Ionisation energy, band gap and electron affinity in sheets that contain tellurium from calculations

For 11 sheets that contain tellurium, the ionisation energy, band gap and electron affinity were calculated with r2SCAN+D4. The calculations were done in VASP 6.6.1. The table shows the results. Before these calculations, all structures were relaxed with PBE+D3(BJ).

| crystal | form | ionisation energy (eV) | band gap (eV) | electron affinity (eV) |
|---|---|---|---|---|
| Bi2TeSe2 | single layer | 6.2 | 1.533 | 4.631 |
| Ga5InTe6 | 2 layers | 5.1 | 1.470 | 3.643 |
| BiSbTe3 | single layer | 5.3 | 1.090 | 4.175 |
| BiSb3Te6 | single layer | 5.1 | 1.036 | 4.111 |
| Sb2Te3 | single layer | 4.9 | 0.964 | 3.982 |
| GaTe | 3 layers | 4.9 | 0.850 | 4.023 |
| Bi4Te3S3 | single layer | 5.7 | 0.723 | 4.940 |
| Bi2Sb4Te3Se6 | 2 layers | 5.3 | 0.702 | 4.647 |
| Bi2Te3 | 3 layers | 5.0 | 0.656 | 4.349 |
| Bi2Sb4Te6Se3 | 2 layers | 5.0 | 0.624 | 4.347 |
| Bi2Te2S | 3 layers | 5.1 | 0.614 | 4.527 |

When the ionisation energy is higher, the electron affinity is usually larger too. The trend does not hold for Ga5InTe6 and Bi2Te3. Ga5InTe6 has an ionisation energy of 5.1 eV, while Bi2Te3 has 5.0 eV. However, Ga5InTe6 has an electron affinity of 3.643 eV, which is smaller than the 4.349 eV of Bi2Te3. Of the crystals in the table, 8 contain bismuth. Their mean electron affinity is 4.466 eV. The mean electron affinity of all others is 3.883 eV. The largest electron affinity in the table belongs to Bi4Te3S3 (4.940 eV). The smallest electron affinity belongs to Ga5InTe6 (3.643 eV).